Listed here are 14 crystals that contain bismuth with their band gap and volume per atom. All values were calculated with rev-vdW-DF2 in Quantum ESPRESSO.

```
crystal            band gap (eV)  volume per atom (Å³)
GeBiTe3 (R-3)               0.15                 33.53
Ca2Bi2Se5 (P-3m1)           0.79                 27.78
Bi4SeS (P-3m1)              0.00                 30.08
BiBr3 (P6_322)              2.05                 33.97
Ge3Bi2Te6 (R3m)             0.00                 30.58
GeBi2Sb2S7 (P3m1)           0.45                 24.30
BiBr3 (P2_1/c)              2.61                 35.96
SnBiSbSe4 (R3m)             0.00                 26.82
Pb2Bi2Te5 (P-3m1)           0.00                 35.18
InGeBiTe4 (R3m)             0.00                 31.37
Bi2S3 (R-3m)                0.57                 26.07
BiS (P-3m1)                 0.00                 27.39
Bi2O3 (Fd-3m)               2.33                 17.86
BiSI (Pnma)                 1.65                 30.86
```

Sorting the entries by volume per atom gives no recognizable pattern in the band gap. Taking only the 4 crystals that contain tellurium, the mean volume per atom comes to 32.66 Å³. The remaining crystals give 28.11 Å³.